**Notes on crystals that contain oxygen: volume per atom and maximum zone-centre phonon frequency without LO shift**

Below you find the volume per atom and maximum zone-centre phonon frequency without LO shift for 7 crystals that contain oxygen. The numbers are calculated values. We used PBE+U in GPAW. No calculation is behind the mean atomic mass. You can read it off the formula.

| crystal | mean atomic mass (u) | volume per atom (Å³) | max. phonon at Γ, no LO shift (cm⁻¹) |
|---|---|---|---|
| MgO (rock salt) | 20 | 9.62 | 369.5 |
| CaO (rock salt) | 28 | 14.16 | 259.3 |
| MnO (rock salt) | 35 | 11.64 | 260.1 |
| CoO (rock salt) | 37 | 9.74 | 316.9 |
| CsCu3O2 (P-3m1) | 59 | 22.28 | 590.8 |
| CdO (rock salt) | 64 | 13.49 | 228.7 |
| CsAu3O2 (P-3m1) | 126 | 28.79 | 509.0 |

Crystals with a larger volume per atom tend to have a higher mean atomic mass as well. The tendency does not always hold. For CaO the volume per atom is 14.16 Å³, for CoO it is 9.74 Å³. The mean atomic mass of CaO is 28 u, which is lower than the 37 u of CoO. The volume per atom spans a range from 9.62 Å³ for MgO to 28.79 Å³ for CsAu3O2.